# Band gap and ionisation energy in a set of films with (110) faces

The table lists the band gap and ionisation energy of 12 films with (110) faces. All values were calculated with PBE in the unnamed code.

\begin{tabular}{lrrrr}
\hline
crystal & crystal structure & film & band gap (eV) & ionisation energy (eV) \\
\hline
SnSe2(110) & I-42d & 8.9 Å & 1.26 & 6.1 \\
AgGaS2(110) & I-42d & 8.2 Å & 1.64 & 6.0 \\
BP(110) & zinc blende & 11.3 Å & 0.24 & 5.6 \\
ZnGeP2(110) & I-42d & 5.8 Å & 0.33 & 5.4 \\
HgSe(110) & zinc blende & 8.9 Å & 0.58 & 5.4 \\
SiC(110) & zinc blende & 7.7 Å, H-capped & 2.08 & 5.1 \\
MgSe(110) & rock salt & 11.7 Å & 1.19 & 5.0 \\
InAs(110) & zinc blende & 8.8 Å & 0.79 & 4.9 \\
Ge(110) & diamond & 18.3 Å, H-capped & 0.29 & 4.3 \\
Sc4InN5(110) & I4/mmm & 9.1 Å & 0.90 & 3.8 \\
Sc3InN4(110) & P4/mmm & 4.6 Å & 0.99 & 3.8 \\
RbAu(110) & CsCl type & 11.9 Å & 0.93 & 3.6 \\
\hline
\end{tabular}

The ionisation energy ranges from 3.6 eV for RbAu(110) to 6.1 eV for SnSe2(110). Knowing the ionisation energy of a crystal here says little about its band gap.